# Calculated layer spacing, mean nearest-neighbour distance and interlayer binding energy of sheets that contain selenium

This table covers 11 sheets that contain selenium. Their layer spacing, mean nearest-neighbour distance and interlayer binding energy were calculated with PET-OMat-S+D3(BJ) using UPET 0.3.1.

```
crystal                                form  layer spacing (Å)  mean nearest-neighbour distance (Å)  binding energy of the two layers (J/m²)
GeSeS                   parallel, S over Se             6.5396                               2.4783                                     0.21
GaSe          turned 180°, Se over a hollow             7.8915                               2.4646                                     0.28
MoSe2                  parallel, Se over Se             6.9188                               2.5278                                     0.37
WTeSe               turned 180°, Te over Se             7.2226                               2.6057                                     0.39
PtSe2      turned 180°, Se over a deeper Se             5.2539                               2.5165                                     0.54
BiAsTeSe2              parallel, Te over Se            10.4912                               2.8299                                     0.22
SnSeS                   parallel, Se over S             6.6889                               2.6409                                     0.20
BiSbTeSe2           turned 180°, Se over Sb             9.8403                               2.9030                                     0.34
WSeS              parallel, S over a hollow             6.2911                               2.4535                                     0.53
Bi2Se2S                parallel, Se over Bi             9.6073                               2.8741                                     0.32
TiSe2               turned 180°, Se over Se             6.6971                               2.5650                                     0.29
```

Of the crystals listed, BiSbTeSe2 has the largest mean nearest-neighbour distance, 2.9030 Å, and WSeS the smallest, 2.4535 Å. A larger layer spacing goes, on the whole, with a larger mean nearest-neighbour distance. Against the trend, GaSe combines a larger layer spacing than SnSeS (7.8915 Å versus 6.6889 Å) with a smaller mean nearest-neighbour distance (2.4646 Å versus 2.6409 Å).